Calculated band gap, surface energy, mean nearest-neighbour distance and work function of films with (11-20) faces

For 13 films with (11-20) faces, the band gap, surface energy, mean nearest-neighbour distance and work function were calculated with PBE, using Quantum ESPRESSO 7.5, and are collected in the table.

| crystal | crystal structure | film | band gap (eV) | surface energy (J/m²) | mean nearest-neighbour distance (Å) | work function (eV) |
|---|---|---|---|---|---|---|
| CoAuSi4(11-20) | R-3m | 5.9 Å | 0.0 | 1.1 | 2.3118 | 4.826 |
| PtTeSe(11-20) | P-3m1 | 7.8 Å | 0.0 | 0.7 | 2.5624 | 4.943 |
| CoPdO2(11-20) | R-3m | 7.2 Å | 0.0 | 1.5 | 1.9031 | 4.660 |
| CoTe(11-20) | NiAs type | 5.9 Å | 0.0 | 0.6 | 2.5002 | 4.637 |
| Nb3VN4(11-20) | P-6m2 | 7.3 Å | 0.0 | 2.8 | 2.0843 | 4.057 |
| B4AsPN2(11-20) | R3m | 4.5 Å | 0.0 | 0.4 | 1.6241 | 5.274 |
| CoNiPd(11-20) | P3m1 | 5.3 Å | 0.0 | 1.8 | 2.4190 | 4.504 |
| TiWN(11-20) | P3m1 | 7.5 Å | 0.0 | 2.7 | 2.0372 | 3.619 |
| ZrHfTi2N4(11-20) | R-3m | 4.7 Å | 0.0 | 2.7 | 2.0977 | 3.268 |
| TaNbC2(11-20) | R-3m | 4.7 Å | 0.0 | 3.3 | 2.1770 | 4.096 |
| AlAg(11-20) | R-3m | 4.4 Å | 0.0 | 1.0 | 2.8018 | 4.464 |
| Zr2Hf2N3(11-20) | R3m | 6.4 Å | 0.0 | 2.3 | 2.1228 | 3.419 |
| Au2Ge2Te5(11-20) | P-3m1 | 4.2 Å | 0.0 | 0.2 | 2.7158 | 4.451 |

Where the work function is larger, the surface energy is usually lower. An exception is seen for CoAuSi4(11-20) and Au2Ge2Te5(11-20): CoAuSi4(11-20) has the larger work function of the two (4.826 eV against 4.451 eV), yet its surface energy is higher (1.1 J/m² against 0.2 J/m²). The surface energy is highest for TaNbC2(11-20) and lowest for Au2Ge2Te5(11-20), with values of 3.3 J/m² and 0.2 J/m² respectively.